Below are 6 point defects in crystals that contain barium with their maximum atomic spin moment and maximum gap near the Fermi level. The values come from LDA calculations in VASP. The geometries used here come from relaxations with PBE.

```
crystal       crystal structure                                      defect  max. spin moment of an atom (μB)  max. gap near the Fermi level (eV)
Ba2Sr2RuMoO8               Amm2  Ba vacancy (site 1 of 2), cell of 27 atoms                             0.780                                 0.4
BaTiO3                 P6_3/mmc                  Fe-doped, cell of 30 atoms                             1.716                                 0.6
BaSr2Ti3O9                P-3m1                   V-doped, cell of 45 atoms                             0.595                                 1.4
BaO2                     I4/mmm                                      25% Cl                             0.417                                 2.8
Ba2ZrO4                  I4/mmm                Ba vacancy, cell of 34 atoms                             0.199                                 3.2
BaSr2P2O8                  R-3m                Sr vacancy, cell of 25 atoms                             0.242                                 5.0
```

Where the maximum atomic spin moment is larger, the maximum gap near the Fermi level is mostly smaller. The tendency does not hold for Fe-doped BaTiO3 and the Ba vacancy in Ba2Sr2RuMoO8. Although Fe-doped BaTiO3 has the larger maximum atomic spin moment of the two (1.716 μB, 0.780 μB), its maximum gap near the Fermi level of 0.6 eV is larger than the 0.4 eV of the Ba vacancy in Ba2Sr2RuMoO8. The maximum atomic spin moment ranges from 0.199 μB for the Ba vacancy in Ba2ZrO4 to 1.716 μB for Fe-doped BaTiO3.